## Calculated volume per atom and density of crystals of two elements

For 14 crystals of two elements, the volume per atom and density were calculated with SevenNet-l3i5+D3(BJ) in SevenNet. The values are collected in the following table. Unlike the other columns, the mean atomic mass is obtained from the formula rather than from the calculations.

| crystal | mean atomic mass (u) | volume per atom (Å³) | density (g/cm³) |
|---|---|---|---|
| BN (wurtzite) | 12.41 | 5.88 | 3.506 |
| Sc2O3 (Ia-3) | 27.58 | 11.95 | 3.832 |
| ZnS (zinc blende) | 48.72 | 19.50 | 4.149 |
| SnO2 (P3_121) | 50.24 | 16.22 | 5.144 |
| In2O3 (R-3) | 55.53 | 13.76 | 6.699 |
| La2O3 (Ia-3) | 65.16 | 18.20 | 5.946 |
| InS (P-6m2) | 73.44 | 26.72 | 4.564 |
| InS (R3m) | 73.44 | 26.72 | 4.564 |
| Ge3As4 (I-43d) | 73.94 | 21.84 | 5.622 |
| CsCl (rock salt) | 84.18 | 42.68 | 3.275 |
| TeSe5 (C2) | 87.08 | 26.42 | 5.474 |
| HfSe2 (CdI2 type) | 112.14 | 24.49 | 7.605 |
| SnTe2 (I-42d) | 124.64 | 35.43 | 5.841 |
| CsI (CsCl type) | 129.91 | 47.42 | 4.549 |

The volume per atom ranges from 5.88 Å³ for BN to 47.42 Å³ for CsI. The table shows a tendency for the mean atomic mass to be higher in crystals whose volume per atom is larger. InS (P-6m2) and HfSe2 run against this tendency. InS (P-6m2) has the larger volume per atom of the two (26.72 Å³ and 24.49 Å³), while its mean atomic mass is lower (73.44 u and 112.14 u). Another counterexample is given by ZnS and In2O3. With 19.50 Å³, the volume per atom of ZnS is larger than the 13.76 Å³ of In2O3, whereas the mean atomic mass of ZnS, 48.72 u, is lower than that of In2O3, 55.53 u.